## Comparing crystals that contain barium by effective electron mass and minimum direct gap

For 7 crystals that contain barium we calculated the effective electron mass and minimum direct gap with LDA in GPAW 26.7.0, and the results are in the table below. Before these calculations, all structures were relaxed with HSE06.

```
crystal            electron mass (mₑ)  minimum direct gap (eV)
BaSrScSbO6 (R3)                   0.6                    3.721
BaTiO3 (Amm2)                     0.8                    2.796
BaSrScBiO6 (R3)                   0.6                    2.205
BaW2S6 (C2/m)                     0.6                    0.867
Ba2HfSe4 (I4/mmm)                 0.2                    0.561
BaW2Se6 (C2/m)                    0.4                    0.503
BaSrPb2O6 (Imm2)                  0.5                    0.382
```

The minimum direct gap ranges from 0.382 eV for BaSrPb2O6 up to 3.721 eV for BaSrScSbO6. There is a rough trend that the minimum direct gap is larger where the effective electron mass is larger. The trend breaks for BaSrPb2O6 and Ba2HfSe4. BaSrPb2O6 has an effective electron mass of 0.5 mₑ and Ba2HfSe4 one of 0.2 mₑ, yet the minimum direct gap is 0.382 eV for BaSrPb2O6 and 0.561 eV for Ba2HfSe4, so smaller for BaSrPb2O6.